**Band gap, lattice parameter a and maximum zone-centre phonon frequency without LO shift of crystals of space group I-42m that contain tellurium**

The band gap, lattice parameter a and maximum zone-centre phonon frequency without LO shift given here for 15 crystals of space group I-42m that contain tellurium were obtained by calculation, using r2SCAN as implemented in the unnamed code.

| crystal | band gap (eV) | a (Å) | max. phonon at Γ, no LO shift (cm⁻¹) |
|---|---|---|---|
| CdAu2GeTe4 | 0.000 | 6.3717 | 208 |
| ZnCu2GeTe4 | 0.000 | 6.0259 | 223 |
| Cu2HgPbTe4 | 0.000 | 6.2949 | 162 |
| CdAu2SiTe4 | 0.000 | 6.3273 | 330 |
| CdAu2SnTe4 | 0.000 | 6.4534 | 174 |
| CdCu2GeTe4 | 0.155 | 6.1823 | 222 |
| TiCu2HgTe4 | 0.168 | 6.1523 | 282 |
| MgCu2GeTe4 | 0.362 | 6.1671 | 262 |
| MgAg2SnTe4 | 0.399 | 6.4313 | 248 |
| CdAg2SiTe4 | 0.643 | 6.3073 | 346 |
| Zn2GaCuTe4 | 1.131 | 6.0739 | 201 |
| Ca2GaAgTe4 | 1.627 | 6.6402 | 208 |
| Li2CdSiTe4 | 1.655 | 6.2230 | 376 |
| NaZn2AlTe4 | 1.718 | 6.4334 | 312 |
| Mg2GaAgTe4 | 1.730 | 6.4346 | 259 |

Ca2GaAgTe4 has the largest lattice parameter a in this set, 6.6402 Å, while ZnCu2GeTe4 has the smallest, 6.0259 Å. Comparing the lattice parameter a with the band gap across the table, no clear pattern appears. For the 6 crystals in the table that contain copper, the lattice parameter a averages 6.1494 Å, while the remaining crystals average 6.4025 Å. Consider CdAu2SiTe4 6.3273 Å, CdAu2GeTe4 6.3717 Å, CdAu2SnTe4 6.4534 Å. Here a single element moves down its group, and the lattice parameter a goes up with every step. With a lattice parameter a of 6.4313 Å for MgAg2SnTe4 and 6.4334 Å for NaZn2AlTe4, the two are close in this respect. Their band gap, however, differs clearly, at 0.399 eV against 1.718 eV.